## Volume per atom and lattice parameter c of crystals with the rutile structure

The table lists volume per atom and lattice parameter c for 11 crystals with the rutile structure. All values were calculated with r2SCAN+D3(BJ) in VASP 6.6.1.

| crystal | volume per atom (Å³) | c (Å) |
|---|---|---|
| TeO2 | 14.301 | 3.40 |
| CuO2 | 9.257 | 2.95 |
| SnO2 | 12.064 | 3.20 |
| TeBr2 | 42.358 | 3.86 |
| PbO2 | 14.064 | 3.41 |
| TeI2 | 49.031 | 4.09 |
| Cs2S | 53.985 | 5.56 |
| GeO2 | 9.357 | 2.88 |
| SI2 | 38.033 | 3.76 |
| SeI2 | 41.959 | 3.89 |
| MoO2 | 11.385 | 3.19 |

The volume per atom and the lattice parameter c tend to rise together. Crystals with a larger volume per atom mostly have a larger lattice parameter c. Compare TeO2 with PbO2. The volume per atom of TeO2 is larger, at 14.301 Å³ against 14.064 Å³. The lattice parameter c of TeO2 is smaller, at 3.40 Å against 3.41 Å. This breaks the trend. Mean volume per atom: 11.738 Å³ for the 6 crystals that contain oxygen, 45.073 Å³ for all others. One element steps down its group in the series GeO2 9.357 Å³, SnO2 12.064 Å³, PbO2 14.064 Å³. Each step raises the volume per atom. The volume per atom spans from 9.257 Å³ for CuO2 to 53.985 Å³ for Cs2S.